**Crystals of space group P4_2/mnm: refractive index at 589 nm, refractive index at 193 nm, extinction coefficient at 193 nm and density**

The refractive index at 589 nm, refractive index at 193 nm, extinction coefficient at 193 nm and density given here for 6 crystals of space group P4_2/mnm are results of r2SCAN calculations carried out with VASP.

```
crystal  refractive index at 589 nm  refractive index at 193 nm  extinction coefficient at 193 nm  density (g/cm³)
In3Fe                         5.251                         0.6                               2.4             7.97
In3Os                         4.624                         1.0                               2.6             9.73
Ta2PdO6                       2.506                         1.9                               1.1             8.68
BeS                           2.312                         4.0                               0.8             2.25
BeO                           1.671                         1.8                               0.0             2.91
LiO                           1.621                         1.9                               0.0             2.00
```

Crystals with a higher density tend to have a higher extinction coefficient at 193 nm as well. Ta2PdO6 does not follow this tendency. Compared with In3Fe, it has the higher density (8.68 g/cm³ against 7.97 g/cm³), but the lower extinction coefficient at 193 nm (1.1 against 2.4).